Calculated minimum direct gap and maximum atomic spin moment for a set of crystals of two elements

Here we give the minimum direct gap and maximum atomic spin moment for 7 crystals of two elements. These are calculated values, obtained with PBEsol in CP2K. All calculations start from structures previously relaxed with r2SCAN. The mean atomic mass column needs no calculation, since it is fixed by the formula of each crystal.

| crystal | mean atomic mass (u) | minimum direct gap (eV) | max. spin moment of an atom (μB) |
|---|---|---|---|
| NiF2 (P4_2/mnm) | 32 | 1.28 | 1.62 |
| NiF2 (rutile) | 32 | 1.29 | 1.65 |
| CoF2 (P4_2/mnm) | 32 | 0.48 | 2.71 |
| FeF2 (P4_2/mnm) | 31 | 0.37 | 3.76 |
| FeF2 (rutile) | 31 | 0.37 | 3.76 |
| MnF2 (P4_2/mnm) | 31 | 2.22 | 4.86 |
| MnF2 (rutile) | 31 | 2.14 | 4.86 |

On the whole, the higher the mean atomic mass, the smaller the maximum atomic spin moment.